Unnamed-code calculations with HSE06 gave the band gap, mean nearest-neighbour distance and density of the 10 crystals that contain sulfur in the table. The mean atomic mass is not a calculated result but follows from the formula.

```json
[
  {"crystal": "Lu2SeS (P4/mmm)", "mean atomic mass (u)": 115.24, "band gap (eV)": 0.0, "mean nearest-neighbour distance (Å)": 2.752, "density (g/cm³)": 9.180},
  {"crystal": "KCu4S3 (P4/mmm)", "mean atomic mass (u)": 48.68, "band gap (eV)": 0.0, "mean nearest-neighbour distance (Å)": 2.460, "density (g/cm³)": 4.564},
  {"crystal": "Ca2Ti2S3O3 (Fmm2)", "mean atomic mass (u)": 32.01, "band gap (eV)": 1.6, "mean nearest-neighbour distance (Å)": 2.106, "density (g/cm³)": 3.322},
  {"crystal": "Cu2ZnSnS4 (I-42m)", "mean atomic mass (u)": 54.93, "band gap (eV)": 1.3, "mean nearest-neighbour distance (Å)": 2.342, "density (g/cm³)": 4.518},
  {"crystal": "BaTiS3 (P4mm)", "mean atomic mass (u)": 56.28, "band gap (eV)": 0.4, "mean nearest-neighbour distance (Å)": 2.520, "density (g/cm³)": 4.173},
  {"crystal": "Pb2SeS (P4/mmm)", "mean atomic mass (u)": 131.36, "band gap (eV)": 0.7, "mean nearest-neighbour distance (Å)": 3.036, "density (g/cm³)": 7.786},
  {"crystal": "TiPbS3 (P4mm)", "mean atomic mass (u)": 70.25, "band gap (eV)": 1.2, "mean nearest-neighbour distance (Å)": 2.391, "density (g/cm³)": 4.728},
  {"crystal": "Cu2S (Pn-3m)", "mean atomic mass (u)": 53.05, "band gap (eV)": 2.8, "mean nearest-neighbour distance (Å)": 2.153, "density (g/cm³)": 4.299},
  {"crystal": "CaTiS3 (I4/mcm)", "mean atomic mass (u)": 36.83, "band gap (eV)": 0.6, "mean nearest-neighbour distance (Å)": 2.491, "density (g/cm³)": 3.057},
  {"crystal": "Pb6Te3SeS2 (Pmmm)", "mean atomic mass (u)": 147.42, "band gap (eV)": 0.4, "mean nearest-neighbour distance (Å)": 3.133, "density (g/cm³)": 7.811}
]
```

In this table, a higher density usually comes with a higher mean atomic mass. The tendency fails for KCu4S3 compared with BaTiS3. Its density is higher (4.564 g/cm³ against 4.173 g/cm³), but its mean atomic mass is lower (48.68 u against 56.28 u). BaTiS3 has the heavier atoms but is still the less dense of the two, because its atoms take up more room: 22.40 Å³ per atom against 17.71 Å³ for KCu4S3. Mean density: 8.259 g/cm³ for the 3 crystals that contain selenium, 4.094 g/cm³ for the remaining ones.